**Oxygen vacancies, calculated outward shift of the neighbours, defect formation energy, maximum shift of a host atom and maximum gap near the Fermi level**

The table below gives the outward shift of the neighbours, defect formation energy, maximum shift of a host atom and maximum gap near the Fermi level of 14 oxygen vacancies, which I calculated with LDA in SIESTA.

\begin{tabular}{lrrrrrr}
\hline
crystal & crystal structure & defect & mean outward shift of neighbours (Å) & defect formation energy (eV) & max. shift of a host atom (Å) & max. gap near the Fermi level (eV) \\
\hline
Ba3Zr2O7 & I4/mmm & O vacancy (site 2 of 3), cell of 23 atoms & 0.04 & 7.06 & 0.04 & 2.584 \\
Li3ClO & Pm-3m & O vacancy, cell of 39 atoms & 0.05 & 7.72 & 0.05 & 2.924 \\
SiO2 & P4\_2/mnm & O vacancy, cell of 23 atoms & -0.06 & 7.15 & 0.08 & 3.737 \\
SnO2 & P4\_2/mnm & O vacancy, cell of 23 atoms & -0.08 & 4.38 & 0.09 & 0.977 \\
ScTaO4 & Pc & O vacancy (site 2 of 4), cell of 23 atoms & 0.01 & 6.89 & 0.10 & 2.220 \\
Na4SnO3 & Cc & O vacancy (site 2 of 3), cell of 31 atoms & 0.08 & 4.74 & 0.20 & 1.235 \\
BiClO & P4/nmm & O vacancy, cell of 23 atoms & -0.04 & 4.24 & 0.23 & 1.458 \\
MgZnO2 & Cm & O vacancy (site 5 of 6), cell of 23 atoms & -0.15 & 5.10 & 0.24 & 2.138 \\
K2SnO3 & Pnma & O vacancy (next to 1 Sn), cell of 23 atoms & -0.23 & 3.03 & 0.24 & 1.794 \\
SiSn3O8 & Cmmm & O vacancy (next to 3 Sn), cell of 23 atoms & -0.12 & 4.39 & 0.26 & 1.408 \\
Zn4SiGeO8 & I-4 & O vacancy (next to 1 Si), cell of 27 atoms & -0.14 & 5.49 & 0.39 & 2.767 \\
TiO2 & P6\_222 & O vacancy, cell of 26 atoms & -0.20 & 6.50 & 0.42 & 2.729 \\
SrBi2O6 & P-31m & O vacancy, cell of 26 atoms & 0.04 & 1.89 & 0.43 & 0.642 \\
Si3SnO8 & Cmmm & O vacancy (next to 2 Si and 1 Sn), cell of 23 atoms & -0.10 & 5.20 & 0.57 & 2.800 \\
\hline
\end{tabular}

Where the defect formation energy is higher, the maximum gap near the Fermi level tends to be larger too. The O vacancy in Ba3Zr2O7 goes against this. Its defect formation energy is higher than that of the O vacancy in Si3SnO8 (7.06 eV against 5.20 eV), yet its maximum gap near the Fermi level is smaller (2.584 eV against 2.800 eV). I see the same kind of exception when comparing the O vacancy in Na4SnO3 with the O vacancy in K2SnO3. The defect formation energy of the O vacancy in Na4SnO3 is higher, 4.74 eV against 3.03 eV, yet the maximum gap near the Fermi level of the O vacancy in Na4SnO3 is smaller, 1.235 eV against 1.794 eV for the O vacancy in K2SnO3.